This table gives calculated effective hole mass, volume per atom and formation energy of 8 crystals that contain selenium. The calculations were done with PBEsol in Quantum ESPRESSO 7.5.

\begin{tabular}{lrrr}
\hline
crystal & hole mass (mₑ) & volume per atom (Å³) & formation energy (eV/atom) \\
\hline
Ca2MgSe3 (Immm) & 0.38 & 23.63 & -1.760 \\
Al4TeSeS2 (Pm) & 0.92 & 25.84 & -0.584 \\
Mg2Zn3Se2S3 (R3m) & 0.40 & 21.74 & -0.960 \\
ZnCd3Se4 (Pmm2) & 0.15 & 26.59 & -0.575 \\
Ba3Se2S (Immm) & 0.48 & 34.12 & -2.080 \\
Zn2TeSe (P3m1) & 0.20 & 25.11 & -0.494 \\
Mg2PbTe2Se (Cm) & 0.76 & 33.35 & -0.672 \\
ZnPb3Se4 (P3m1) & 0.49 & 32.36 & -0.370 \\
\hline
\end{tabular}

Formation energy and effective hole mass do not appear to be linked in any clear way here. Al4TeSeS2 and ZnCd3Se4 nearly match in formation energy (-0.584 eV/atom and -0.575 eV/atom), whereas their effective hole masses stand clearly apart at 0.92 mₑ and 0.15 mₑ. The highest formation energy belongs to ZnPb3Se4 with -0.370 eV/atom, the lowest formation energy to Ba3Se2S with -2.080 eV/atom. The 4 crystals that contain zinc have a mean formation energy of -0.600 eV/atom, the others one of -1.274 eV/atom.